Debye temperature and bulk modulus calculated for crystals of space group P4mm

The values in the table were obtained from EAM calculations in LAMMPS and cover the Debye temperature and bulk modulus of 13 crystals of space group P4mm. The mean atomic mass was taken from the chemical formula and was not calculated.

| crystal | mean atomic mass (u) | elastic Debye temperature (K) | bulk modulus (GPa) |
|---|---|---|---|
| Ti4CoNiCu2 | 54.5 | 329.0 | 115 |
| Fe2CoNi | 57.3 | 349.2 | 141 |
| Fe2Co3Ni3 | 58.1 | 395.3 | 160 |
| FeCo2Ni3 | 58.3 | 414.9 | 167 |
| Co3Ni3Cu2 | 60.0 | 424.3 | 168 |
| Co3Cu3Pt2 | 94.7 | 291.2 | 174 |
| Fe2Co3Pd3 | 76.0 | 333.9 | 181 |
| CoNi4Pd2Pt | 87.7 | 327.9 | 188 |
| Fe2Co3Pt3 | 109.2 | 278.9 | 195 |
| TiTaMo2 | 105.2 | 371.2 | 199 |
| Co3Ni3Pt2 | 92.9 | 317.1 | 200 |
| Fe2Co3Ni2Pt7 | 126.5 | 275.6 | 222 |
| CoNiPd2Pt2 | 120.1 | 290.9 | 223 |

On the whole, the mean atomic mass was higher where the bulk modulus was higher, although the tendency was not strict. CoNi4Pd2Pt did not follow this tendency. Its bulk modulus was higher than that of Co3Cu3Pt2 (188 GPa against 174 GPa), yet its mean atomic mass was lower, at 87.7 u against 94.7 u. A mean bulk modulus of 200 GPa was found for the 6 crystals that contain platinum, and one of 162 GPa for all others. Of the crystals in the table, CoNiPd2Pt2 had the highest bulk modulus, at 223 GPa, and Ti4CoNiCu2 the lowest bulk modulus, at 115 GPa. The bulk modulus increased step by step along Fe2Co3Ni3 160 GPa, Fe2Co3Pd3 181 GPa, Fe2Co3Pt3 195 GPa, where only one element changed, going down its group.